Crystals of two elements: elastic constant C44 and Young's modulus

Calculated elastic constant C44 and Young's modulus are given for 15 crystals of two elements, using PBEsol as implemented in GPAW 26.7.0.

| crystal | C44 (GPa) | Young's modulus (GPa) |
|---|---|---|
| LiMg2 (P-3m1) | 13.5 | 37.7 |
| BaI2 (P-62m) | 13.7 | 27.3 |
| LiPb (P4/mmm) | 17.7 | 38.5 |
| Ca2Sn (antifluorite) | 19.4 | 53.3 |
| SrMg (CsCl type) | 20.8 | 31.1 |
| AlSb (NiAs type) | 21.9 | 57.8 |
| Li3P (P6_3/mmc) | 24.9 | 81.2 |
| Ru2P (antifluorite) | 32.4 | 169.8 |
| YAl (CsCl type) | 70.8 | 95.1 |
| Si5Ge (I-4m2) | 71.5 | 146.3 |
| HfOs (CsCl type) | 115.4 | 323.6 |
| LiPt3 (Cu3Au type) | 124.7 | 252.3 |
| Sn3N4 (Fd-3m) | 130.8 | 250.4 |
| PtRu2 (CdI2 type) | 141.5 | 435.3 |
| Ni3Pt (Cu3Au type) | 142.1 | 270.2 |

Among all entries, PtRu2 has the highest Young's modulus at 435.3 GPa, while BaI2 has the lowest at 27.3 GPa. In general, Young's modulus and elastic constant C44 rise together in this set. Compared with SrMg, LiPb has a higher Young's modulus (38.5 GPa versus 31.1 GPa) and yet a lower elastic constant C44 (17.7 GPa versus 20.8 GPa). On average, Young's modulus is 319.3 GPa for the 3 crystals that contain platinum and 109.3 GPa for the rest.